Consider the 15 point defects in crystals that contain cobalt in the table below, whose density of states near the Fermi level and substitution energy have been obtained from PBE calculations run in SIESTA.

| crystal | crystal structure | defect | DOS within 0.4 eV of the Fermi level (states/eV per atom) | substitution energy (eV) |
|---|---|---|---|---|
| Al2Co | P2/m | Hg-doped, cell of 24 atoms | 0.54 | 0.612 |
| Al8CoCuRu2 | P4/mmm | Fe-doped, cell of 48 atoms | 0.41 | 0.554 |
| Co3NiSi8 | Pmmm | Ge-doped, cell of 24 atoms | 0.28 | 0.794 |
| CoNi3Si8 | P4/mmm | Fe-doped, cell of 48 atoms | 0.20 | -0.581 |
| CoNiSi3Ge | R3m | Pt-doped, cell of 24 atoms | 0.24 | -0.090 |
| LuGa5Co | P4/mmm | Sn-doped, cell of 28 atoms | 0.36 | 0.752 |
| CoNiSi4 | R-3m | Pt-doped, cell of 24 atoms | 0.21 | 0.543 |
| Co4RuSi10 | Immm | Pd-doped, cell of 30 atoms | 0.39 | 0.585 |
| TaNbCo4 | F-43m | Zn-doped, cell of 24 atoms | 1.46 | 0.060 |
| CaCoAgAs2 | I-4m2 | Pd-doped, cell of 30 atoms | 0.63 | -1.555 |
| CoSi2 | fluorite | Zn-doped, cell of 24 atoms | 0.26 | 2.288 |
| TaCo2Ir | P4/mmm | Au-doped, cell of 32 atoms | 0.89 | 1.250 |
| CoPtSi2 | Pmc2_1 | Fe-doped, cell of 32 atoms | 0.30 | 0.351 |
| CoPdO2 | R-3m | Al-doped, cell of 28 atoms | 0.36 | -4.595 |
| CoPtSi4 | R-3m | Fe-doped, cell of 24 atoms | 0.26 | 0.364 |

The density of states near the Fermi level ranges from 0.20 states/eV per atom for Fe-doped CoNi3Si8 up to 1.46 states/eV per atom for Zn-doped TaNbCo4. If we compare the substitution energy with the density of states near the Fermi level, no clear pattern emerges from these crystals. Among the crystals, 8 contain silicon. Their mean density of states near the Fermi level is 0.27 states/eV per atom, against 0.66 states/eV per atom for the others.

All defects considered here are neutral, and their energies are given for atoms exchanged with the pure elements.